Point defects in crystals that contain strontium compared by gap between filled and empty levels and distance to the site's neighbours

The table lists the gap between filled and empty levels and distance to the site's neighbours of 13 point defects in crystals that contain strontium, calculated with PBEsol in VASP 6.6.1.

```
crystal     crystal structure                                         defect  gap between filled and empty levels (eV)  mean distance to neighbours (Å)
SrSnO3                    R-3                      V-doped, cell of 30 atoms                                      0.23                           1.9733
Sr2CaTeO6              P2_1/c                                        4.17% N                                      0.44                           1.9788
Sr2TaAlO6                C2/m                     Mg-doped, cell of 40 atoms                                      0.00                           1.9999
Sr3HfTi2O9              P-3m1                     Bi-doped, cell of 30 atoms                                      0.00                           2.1677
SrSi6N8                  Imm2                     Ge-doped, cell of 30 atoms                                      0.00                           2.3032
SrSc2O4                  Cmcm                     Bi-doped, cell of 42 atoms                                      2.04                           2.3338
SrCaAsI                  Pmm2  25% Ag, +1% biaxial strain in the (001) plane                                      0.00                           2.4504
SrC2S2N2                 C2/c                     Ca-doped, cell of 28 atoms                                      3.56                           2.4941
SrSnS3                   Pnma                                       12.5% In                                      0.00                           2.6308
BaSrI2F2               P2_1/m                      O-doped, cell of 24 atoms                                      1.02                           2.6536
Sr2ZrTiO6                I4/m                     Ca-doped, cell of 40 atoms                                      2.71                           2.8059
Sr2SnS4                  Ama2                                       6.25% Cl                                      0.16                           2.9056
SrCaSn                   Pnma                                          25% Y                                      0.00                           3.6122
```

Knowing the distance to the site's neighbours of a crystal in this table tells us little about its gap between filled and empty levels. Although the distance to the site's neighbours of Ge-doped SrSi6N8 (2.3032 Å) almost equals that of Bi-doped SrSc2O4 (2.3338 Å), their gaps between filled and empty levels differ clearly: 0.00 eV against 2.04 eV.